Using GPAW with SCAN, the net spin moments per atom were calculated for 7 crystals that contain copper. The table below shows what came out. The crystal structures used here were relaxed beforehand with a different method, PBEsol. Unlike the other columns, the mean atomic mass needs no calculation of this kind. We can work it out from the formula alone.

```
crystal	structure	mean atomic mass (u)	net moment per atom (μB)
CoCu	CsCl type	61.2	0.9
Cr2CuSe4	spinel	69.1	0.8
LiCuO2	R-3m	25.6	0.5
CoCuAu2	C2/m	129.1	0.5
CoCu2SnS4	I-42m	54.1	0.4
CeCu2Ge2	I4/mmm	82.5	0.1
Al3CoCu2	P4/mmm	44.5	0.1
```

In this table, the net spin moment per atom and the mean atomic mass do not seem to be related in any clear way.